# Table of minimum direct gaps for crystals that contain hafnium

Below, the minimum direct gaps are listed for 11 crystals that contain hafnium. These values were obtained from calculations with LDA in Elk. All structures used here had first been relaxed with PBEsol. The mean atomic mass is listed for reference. It follows from the formula and is not a result of the calculations.

| crystal | structure | mean atomic mass (u) | minimum direct gap (eV) |
|---|---|---|---|
| HfTiO4 | P-4m2 | 48.39 | 2.370 |
| BaSrHfTiO6 | F-43m | 54.73 | 2.442 |
| BaSrHfTiO6 | I-4 | 54.73 | 2.535 |
| HfBN2Cl | I-4m2 | 50.55 | 3.104 |
| Zr3HfO8 | Pm-3m | 48.35 | 3.278 |
| Ba2ZrHfO6 | P4/mmm | 64.04 | 3.351 |
| ZrHfO4 | Cmmm | 55.62 | 3.566 |
| SrHfO3 | cubic perovskite | 62.82 | 3.823 |
| HfO2 | P4_2/mnm | 70.16 | 3.827 |
| SrHfO3 | P4mm | 62.82 | 3.832 |
| ZrHf3O8 | P-4m2 | 62.89 | 4.282 |

The largest minimum direct gap in the table is found for ZrHf3O8 (4.282 eV), and the smallest for HfTiO4 (2.370 eV). A tendency can be seen for the minimum direct gap to be larger where the mean atomic mass is higher. Against this tendency, BaSrHfTiO6 (F-43m) has a higher mean atomic mass than Zr3HfO8 (54.73 u against 48.35 u) and still a smaller minimum direct gap (2.442 eV against 3.278 eV).